## Results for point defects in crystals that contain antimony: outward shift of the neighbours and defect formation energy

The table lists outward shift of the neighbours and defect formation energy for 14 point defects in crystals that contain antimony, calculated with PBEsol in VASP.

| crystal | crystal structure | defect | mean outward shift of neighbours (Å) | defect formation energy (eV) |
|---|---|---|---|---|
| Sb2Te2S | – | Sb vacancy (6-fold site), sheet, cell of 34 atoms | -0.309 | 1.601 |
| Ag12Sn3Sb | Pmm2 | Sn-on-Ag antisite (site 5 of 8), cell of 32 atoms | 0.062 | 0.645 |
| AlIn2Sb2As | P3m1 | In-on-Al antisite, cell of 24 atoms | 0.112 | 0.211 |
| AlGa2Sb3 | Pm | Sb vacancy (site 4 of 6), cell of 23 atoms | -0.306 | 2.659 |
| Al5GaSb6 | Pm | Ga-on-Al antisite (site 3 of 5), cell of 24 atoms | -0.012 | 0.001 |
| BiSbTe3 | – | Bi-on-Sb antisite, sheet, cell of 20 atoms | 0.059 | -0.243 |
| Ga2InSb3 | I-4m2 | Ga vacancy, cell of 29 atoms | -0.384 | 2.014 |
| Pb5Sb | R32 | Pb vacancy (next to 10 Pb and 2 Sb), cell of 23 atoms | -0.032 | 0.451 |
| In2SbP | P-4m2 | In-on-Sb antisite, cell of 32 atoms | -0.016 | 1.410 |
| Mg14AgSb | P-6m2 | Sb-on-Mg antisite (next to 2 Ag and 10 Mg), cell of 32 atoms | 0.002 | -0.442 |
| In3Sb2As | P-3m1 | As-on-In antisite (next to 6 Sb), cell of 24 atoms | -0.089 | 0.135 |
| Bi3SbTe3Se3 | – | Te vacancy (next to 4 Bi and 2 Sb), sheet, cell of 19 atoms | -0.132 | 1.805 |
| Ge2Sb4Te5Se3 | – | Te vacancy (site 1 of 5), sheet, cell of 27 atoms | -0.058 | 1.481 |
| In3Bi2Sb | P3m1 | Bi-on-Sb antisite, cell of 24 atoms | 0.051 | 0.242 |

Where the defect formation energy is higher, the outward shift of the neighbours is usually smaller. The tendency does not hold for the Sn-on-Ag antisite in Ag12Sn3Sb compared with the Ga-on-Al antisite in Al5GaSb6. With defect formation energy values of 0.645 eV and 0.001 eV, their outward shifts of the neighbours are 0.062 Å and -0.012 Å, so the outward shift of the neighbours of the Sn-on-Ag antisite in Ag12Sn3Sb is larger. The largest outward shift of the neighbours in the table belongs to the In-on-Al antisite in AlIn2Sb2As (0.112 Å), the smallest to the Ga vacancy in Ga2InSb3 (-0.384 Å). The defects are neutral, and their energies refer to atoms exchanged with the pure elements.